For 16 crystals of two elements, Poisson's ratio, Debye temperature and longitudinal speed of sound were calculated with revPBE using GPAW 26.7.0. The results are listed below.

| crystal | structure | Poisson's ratio | elastic Debye temperature (K) | longitudinal speed of sound (km/s) |
|---|---|---|---|---|
| PbTe | rock salt | 0.2350 | 171.90 | 2.9 |
| Si3Ge | P-4m2 | 0.2036 | 519.30 | 7.2 |
| GaAs | zinc blende | 0.2269 | 318.25 | 4.7 |
| InAs | zinc blende | 0.2683 | 232.83 | 3.9 |
| MgO | wurtzite | 0.3090 | 602.69 | 8.0 |
| AlN | zinc blende | 0.2424 | 910.34 | 10.5 |
| TiCo | CsCl type | 0.3116 | 449.90 | 6.2 |
| MgTe | wurtzite | 0.3303 | 188.79 | 3.7 |
| SiGe7 | P-43m | 0.1989 | 346.27 | 5.0 |
| SiGe | zinc blende | 0.1952 | 447.44 | 6.2 |
| PbS | rock salt | 0.2538 | 219.40 | 3.5 |
| AlSb | wurtzite | 0.2499 | 279.92 | 4.6 |
| ScSb | rock salt | 0.2704 | 283.58 | 4.5 |
| Si5Ge3 | P-43m | 0.1990 | 479.59 | 6.7 |
| PbSe | rock salt | 0.2494 | 193.40 | 3.2 |
| ScBi | rock salt | 0.2763 | 215.30 | 3.5 |

Longitudinal speed of sound and Debye temperature tend to rise together: where longitudinal speed of sound is higher, Debye temperature is usually higher. MgTe and PbS do not fit this pattern. Longitudinal speed of sound is higher for MgTe (3.7 km/s against 3.5 km/s), while its Debye temperature is lower (188.79 K against 219.40 K).